The table below lists the defect formation energy and maximum gap near the Fermi level of 13 point defects in crystals that contain tin, calculated with PBEsol in VASP.

| crystal | crystal structure | defect | defect formation energy (eV) | max. gap near the Fermi level (eV) |
|---|---|---|---|---|
| GeSnO4 | Cmmm | Sn vacancy, cell of 23 atoms | 11.1 | 0.9 |
| Zn2Sn3O8 | P6_3mc | Zn vacancy (4-fold site), cell of 25 atoms | 5.6 | 1.5 |
| Si2SnO6 | C2 | O vacancy (site 2 of 3), cell of 35 atoms | 5.3 | 2.9 |
| SiGeSn2O8 | Pm | O vacancy (site 2 of 8), cell of 47 atoms | 4.7 | 1.0 |
| Ba3Ti2SnO9 | Cmm2 | O vacancy (next to 1 Sn and 1 Ti), cell of 29 atoms | 4.2 | 1.7 |
| Sn3PbO4 | – | Sn vacancy (site 1 of 2), sheet, cell of 31 atoms | 3.0 | 2.1 |
| SnSeS | R3m | S-on-Sn antisite (site 1 of 2), cell of 24 atoms | 2.4 | 0.4 |
| SnC | I-4m2 | H interstitial, −1.5% biaxial strain in the (001) plane, cell of 33 atoms | 1.9 | 0.5 |
| Sn3N4 | P31c | N vacancy (site 3 of 4), cell of 27 atoms | 1.3 | 0.9 |
| Sn4Se3S5 | Cm | Se vacancy (site 2 of 3), cell of 23 atoms | 1.2 | 0.4 |
| Ge3Sn3Te5S | P1 | Sn vacancy (next to 6 Te), cell of 23 atoms | 0.7 | 0.4 |
| Si3Ge4Sn | Pmm2 | Si-on-Sn antisite, cell of 32 atoms | -0.1 | 0.3 |
| PtSn3SeS7 | R3m | Pt-on-Sn antisite, cell of 24 atoms | -0.1 | 0.7 |

Splitting the table by whether the crystals contain oxygen gives a mean defect formation energy of 5.7 eV for those 6 and 1.0 eV for the rest. For most pairs of crystals, the one with the larger maximum gap near the Fermi level also has the higher defect formation energy. The Sn vacancy in Sn3PbO4 and the Sn vacancy in GeSnO4 run against this tendency. The Sn vacancy in Sn3PbO4 has the larger maximum gap near the Fermi level of the two (2.1 eV and 0.9 eV), while its defect formation energy is lower (3.0 eV and 11.1 eV).

Each defect is neutral. Its energy is taken for atoms exchanged with the pure elements.